Here I have collected maximum atomic spin moment and density for 11 crystals that contain nickel. All values were calculated with PBEsol, using the unnamed plane-wave code.

```
crystal,structure,max. spin moment of an atom (μB),density (g/cm³)
BaNi4O8,R-3m,0.723,4.842
CoNi2Cu2,R3m,1.634,9.407
FeNi6Pt,Pmm2,2.861,11.210
Fe2CoNi2,R-3m,2.383,8.938
MnFeNiPt5,Immm,3.592,17.067
NiCu2Ru,I4/mmm,0.899,10.112
NiCu,CsCl type,0.177,9.373
Fe6Ni3IrRu2,Cmmm,2.282,10.781
MnFe3Ni5Pt3,Pmmm,3.272,12.555
CoNi2Pd4Pt,R3m,1.996,12.473
Ni3O,P6_322,0.281,8.035
```

Broadly, a higher density comes with a larger maximum atomic spin moment in this table, although the pattern is not strict. Compare NiCu2Ru and Fe2CoNi2: density 10.112 g/cm³ and 8.938 g/cm³, maximum atomic spin moment 0.899 μB and 2.383 μB. Here the crystal with the higher density has the smaller maximum atomic spin moment, against the trend. Although CoNi2Cu2 and NiCu share nearly the same density (9.407 g/cm³, 9.373 g/cm³), they differ clearly in maximum atomic spin moment (1.634 μB, 0.177 μB).